### Selected point defects in crystals that contain sodium and their calculated maximum gap near the Fermi level and defect formation energy

For 9 point defects in crystals that contain sodium, the maximum gap near the Fermi level and defect formation energy given here were obtained from calculations with r2SCAN, performed in VASP.

| crystal | crystal structure | defect | max. gap near the Fermi level (eV) | defect formation energy (eV) |
|---|---|---|---|---|
| NaReO4 | I4_1/a | Na vacancy, cell of 23 atoms | 3.8 | 6.28 |
| NaYbS2 | R-3m | Xe interstitial, cell of 29 atoms | 2.4 | 5.97 |
| Na2CdSiO4 | C222_1 | O vacancy (site 2 of 2), cell of 31 atoms | 2.7 | 4.71 |
| NaYS2 | R-3m | Na vacancy, cell of 27 atoms | 2.8 | 4.01 |
| ThNa2F6 | P-62m | Th-on-Na antisite, cell of 27 atoms | 6.2 | 3.39 |
| Na3AgS2 | Ibam | Ag-on-Na antisite (site 1 of 2), cell of 24 atoms | 2.3 | 1.97 |
| NaSnSb | P6_3mc | Sn-on-Na antisite, cell of 24 atoms | 0.3 | 1.88 |
| NaAgSe | P4/nmm | Ag-on-Na antisite, cell of 24 atoms | 0.4 | 1.73 |
| Na3BiSe4 | I-43m | Bi vacancy, cell of 31 atoms | 0.7 | 0.77 |

The largest maximum gap near the Fermi level in the table belongs to the Th-on-Na antisite in ThNa2F6, with 6.2 eV. The smallest maximum gap near the Fermi level is that of the Sn-on-Na antisite in NaSnSb, with 0.3 eV. The maximum gap near the Fermi level and the defect formation energy vary largely in the same direction: a larger maximum gap near the Fermi level usually coincides with a higher defect formation energy. The Th-on-Na antisite in ThNa2F6 and the Xe interstitial in NaYbS2 do not follow the tendency. The maximum gap near the Fermi level is 6.2 eV for the Th-on-Na antisite in ThNa2F6 and 2.4 eV for the Xe interstitial in NaYbS2, so larger for the Th-on-Na antisite in ThNa2F6, while the defect formation energy of the Th-on-Na antisite in ThNa2F6 (3.39 eV) is lower than that of the Xe interstitial in NaYbS2 (5.97 eV). In the comparison of the Bi vacancy in Na3BiSe4 with the Sn-on-Na antisite in NaSnSb, the expected relation is again not observed: the Bi vacancy in Na3BiSe4 shows the larger maximum gap near the Fermi level (0.7 eV versus 0.3 eV), and yet its defect formation energy of 0.77 eV is lower than the value of 1.88 eV for the Sn-on-Na antisite in NaSnSb.

Energies are given for neutral defects, with the pure elements serving as the reference for atoms added or removed.